## Distance to the site's neighbours and change in volume per atom for a set of point defects in crystals that contain antimony

The table below lists the distance to the site's neighbours and change in volume per atom of 11 point defects in crystals that contain antimony, calculated with LDA in CP2K 2026.2.

```
crystal      crystal structure                      defect  mean distance to neighbours (Å)  change in volume (%)
BiSb3Te5Se                 R3m   I-doped, cell of 30 atoms                            3.195                  0.93
GeSb2Te3S                  R3m  Cd-doped, cell of 28 atoms                            3.002                 -1.07
In3SbAsP                    Pm  Te-doped, cell of 24 atoms                            2.865                  3.06
GeSb2Te2Se2               R-3m   P-doped, cell of 28 atoms                            2.820                 -0.76
Sb2Te3                    R-3m  Se-doped, cell of 35 atoms                            2.808                 -0.73
Al2InSbAs2                P3m1                      25% Se                            2.644                 -1.37
AlInSbAs                  P3m1  Cd-doped, cell of 36 atoms                            2.627                 -0.76
CuSbS2                    Pnma                     12.5% I                            2.618                  5.38
CoSb3                     Im-3                      25% Ni                            2.531                  0.97
GaInSbP                   Pmm2                      25% Ge                            2.507                 -3.35
Al2SbAs                  F-43m                    12.5% Si                            2.439                 -0.13
```

Of all entries, CuSbS2 with 12.5% I has the largest change in volume per atom (5.38 %), while GaInSbP with 25% Ge has the smallest (-3.35 %). No clear tendency links the change in volume per atom to the distance to the site's neighbours in this table.